### Table of density and mean nearest-neighbour distance for crystals of 5 elements

This table covers density and mean nearest-neighbour distance for 10 crystals of 5 elements. The numbers come from calculations. They were run in VASP 6.6.1 with r2SCAN. The mean atomic mass comes straight from the chemical formula. It is not part of the calculations.

```
crystal	mean atomic mass (u)	density (g/cm³)	mean nearest-neighbour distance (Å)
TiSi2Ge4SnO16 (Pmm2)	32.1	5.642	1.84
HfAlGaMoO8 (Cm)	41.6	5.644	1.85
SrCaTiSnO6 (Pmmm)	39.0	5.187	2.12
TaNb2AlCN3 (Pmm2)	56.0	8.960	2.13
BaSrHfTiO6 (P4/mmm)	54.7	6.834	2.16
SrEuZrHfO6 (F-43m)	60.5	7.164	2.23
Al2Ga3InAs5P (Cm)	65.3	4.661	2.44
Al2GaInAs3P (Pm)	61.8	4.377	2.44
Zn2Cd2TeSe2S (P2)	84.1	5.328	2.49
AlIn4BBi4P2 (C222)	116.2	6.489	2.54
```

A larger mean nearest-neighbour distance mostly goes with a higher mean atomic mass. The link is not strict. SrCaTiSnO6 and HfAlGaMoO8 break this trend. SrCaTiSnO6 has the larger mean nearest-neighbour distance of the two, 2.12 Å against 1.85 Å. Yet its mean atomic mass is lower: 39.0 u against 41.6 u.